### Computed net spin moment per atom, work function and density of states near the Fermi level for films with (111) faces

We calculate the net spin moment per atom, work function and density of states near the Fermi level of 6 films with (111) faces with LDA, using GPAW, and collect the values in the table below. A relaxation with PBE precedes these calculations and supplies the crystal structures.

| crystal | crystal structure | film | net moment per atom (μB) | work function (eV) | DOS within 0.2 eV of the Fermi level (states/eV per atom) |
|---|---|---|---|---|---|
| Fe3Ge(111) | Cu3Au type | 10.5 Å | 1.6 | 4.98 | 0.72 |
| Co(111) | fcc | 16.2 Å | 1.6 | 5.37 | 1.10 |
| CoNi(111) | – | 8 Å, Ni at the surface | 1.2 | 5.32 | 1.45 |
| CoRh(111) | – | 8 Å, Rh at the surface | 1.1 | 5.57 | 1.57 |
| CoPd(111) | – | 8 Å, Pd at the surface | 0.9 | 5.47 | 0.94 |
| FeW3(111) | – | 7 Å, Fe at the surface | 0.5 | 4.67 | 1.09 |

Across these crystals, knowing the net spin moment per atom tells little about the density of states near the Fermi level.